# The volume per atom and minimum direct gap of crystals of space group Cm

Below are calculated values for 11 crystals of space group Cm. The table gives the volume per atom and minimum direct gap, computed with PBE+D4 in CP2K 2026.2. The mean atomic mass column is not computed. It is fixed by the chemical formula.

```
crystal      volume per atom (Å³)  minimum direct gap (eV)  mean atomic mass (u)
AlGa7As7P                    22.6                    0.619                  66.9
Al5In2Sb5P2                  27.8                    0.411                  73.9
Al3Ga4P3N4                   14.4                    0.511                  36.3
GaB2SbN2                     14.3                    0.484                  40.2
Bi3SbTe6                     33.5                    0.153                 151.4
Al2Ga2As3P                   22.2                    1.061                  56.1
Al2GaInN4                    11.9                    1.681                  36.8
AlGa3As2P2                   21.5                    1.190                  56.0
Al2AsP                       21.5                    1.831                  40.0
MgZnSe2                      24.8                    1.709                  61.9
Al3SbAsP                     23.8                    0.883                  51.4
```

Crystals with a higher mean atomic mass mostly have a larger volume per atom as well. Al2Ga2As3P and Al3SbAsP break the tendency. With 56.1 u, Al2Ga2As3P has a higher mean atomic mass than Al3SbAsP, which has 51.4 u. Yet the volume per atom of Al2Ga2As3P, 22.2 Å³, is smaller than that of Al3SbAsP, 23.8 Å³. At the top of the range in volume per atom is Bi3SbTe6, with 33.5 Å³. At the bottom is Al2GaInN4, with 11.9 Å³. Of the crystals in the table, 3 contain nitrogen. They average 13.5 Å³ in volume per atom. The remaining crystals average 24.7 Å³.

The calculations give no answer on whether all these crystals can be made. Some of them are only hypothetical.